## Calculated surface energy and mean nearest-neighbour distance of films with (001) faces that contain iron

I calculated the surface energy and mean nearest-neighbour distance of 16 films with (001) faces that contain iron with PET-OMat-S in UPET 0.3.1 and list the results in the table below.

| crystal | crystal structure | film | surface energy (J/m²) | mean nearest-neighbour distance (Å) |
|---|---|---|---|---|
| MnAl2FeSn2(001) | P-4m2 | 12.0 Å | 0.71 | 2.5951 |
| FeSbTe(001) | P2_1/c | 11.7 Å | 0.68 | 2.4895 |
| FeSb2(001) | Pnnm | 6.2 Å | 0.91 | 2.4886 |
| Fe2Ni3(001) | Immm | 12.7 Å | 2.45 | 2.4620 |
| Fe(001) | fcc | 9.1 Å | 2.59 | 2.4448 |
| FeNi(001) | Pmma | 4.3 Å | 2.06 | 2.4348 |
| MnFe2(001) | Fmmm | 12.1 Å | 2.49 | 2.4327 |
| FeMoGe2(001) | P2_1 | 9.8 Å | 1.81 | 2.3948 |
| FeCo4Ni4(001) | I4/mmm | 3.5 Å | 2.44 | 2.3862 |
| FeSi(001) | P2_13 | 8.8 Å | 2.22 | 2.2999 |
| FeCoP(001) | Pnma | 6.5 Å | 1.99 | 2.2113 |
| FeP4(001) | C2/c | 8.2 Å | 0.84 | 2.1857 |
| FeS2(001) | Pnnm | 6.8 Å | 1.23 | 2.1295 |
| Fe2MoB4(001) | Immm | 18.8 Å | 2.40 | 1.9410 |
| Fe2TeO6(001) | P4_2/mnm | 9.0 Å | 1.25 | 1.9409 |
| Fe2N(001) | Pbcn | 4.7 Å | 1.48 | 1.8568 |

The mean nearest-neighbour distance ranges from 1.8568 Å for Fe2N(001) to 2.5951 Å for MnAl2FeSn2(001). I find no clear relation between the surface energy and the mean nearest-neighbour distance in this set.